For 7 crystals of space group R-3m that contain selenium I calculated the minimum direct gap and lattice parameter c with r2SCAN-L, using VASP, and the following table sets out the results.

```
crystal  minimum direct gap (eV)  c (Å)
CsScSe2                    2.209  24.72
Mg2SeS                     3.201  18.40
Ba2SeS                     2.450  22.54
Ca2SeS                     3.179  20.07
Sr2SeS                     3.064  21.28
CsLaSe2                    2.652  24.99
CsYSe2                     2.739  24.96
```

- As a rough rule, the larger the minimum direct gap, the smaller the lattice parameter c, with some exceptions.
- I would point to CsLaSe2 and CsScSe2 as a case that goes against this. Although CsLaSe2 has the larger minimum direct gap (2.652 eV, compared with 2.209 eV), its lattice parameter c (24.99 Å) is larger than that of CsScSe2 (24.72 Å).
- Here is another case that does not fit. Compared with Ba2SeS, CsYSe2 has the larger minimum direct gap, 2.739 eV against 2.450 eV, and still its lattice parameter c is larger: 24.96 Å as opposed to 22.54 Å.
- I find a rise in lattice parameter c at each step of Mg2SeS 18.40 Å, Ca2SeS 20.07 Å, Sr2SeS 21.28 Å, Ba2SeS 22.54 Å, where one element is replaced by the one below it in the group.
- If we sort the table by lattice parameter c, Mg2SeS comes at one end with 18.40 Å and CsLaSe2 at the other with 24.99 Å.